Each row holds one of 15 crystals of space group P6/mmm. The columns give the elastic constant C44 and elastic constant C13, calculated with r2SCAN in VASP 6.6.1.

```
crystal    C44 (GPa)  C13 (GPa)
AlB2           46.91         -3
SrSn2          15.82         13
WSe3           16.04         21
SrIn2          26.42         27
YGa2           59.48         34
LaAg2          19.76         46
Zr             41.51         46
ThLaAg4        24.60         52
ThAg2          31.92         60
ScB2          188.16         66
CoSn           78.85         70
RhPb           49.50         74
CrB2          168.88        102
ThLaRu6B4      90.84        143
ThRu3B2        88.32        145
```

Crystals with a higher elastic constant C44 mostly have a higher elastic constant C13 as well. This is a tendency, and exceptions occur. AlB2 and LaAg2 go against this tendency. AlB2 has the higher elastic constant C44 of the two (46.91 GPa against 19.76 GPa). Yet its elastic constant C13 is lower (-3 GPa against 46 GPa). Among the crystals, 5 contain boron. Their mean elastic constant C44 is 116.62 GPa, against 36.39 GPa for the rest. The elastic constant C44 ranges from 15.82 GPa for SrSn2 to 188.16 GPa for ScB2.